For 6 crystals of space group R-3m that contain nitrogen, the effective electron mass and band gap listed here were calculated with r2SCAN, using VASP. The structures used here had been relaxed beforehand with PBEsol.

\begin{tabular}{lrr}
\hline
crystal & electron mass (mₑ) & band gap (eV) \\
\hline
InBN2 & 0.7 & 0.8 \\
Sc2GaInN4 & 0.6 & 2.1 \\
Sc2InBN4 & 0.6 & 1.7 \\
Si3Ge3N8 & 0.4 & 3.2 \\
ZnGeN2 & 0.4 & 1.2 \\
YIn4N5 & 0.1 & 1.0 \\
\hline
\end{tabular}

Here the band gap and the effective electron mass appear to vary independently of each other.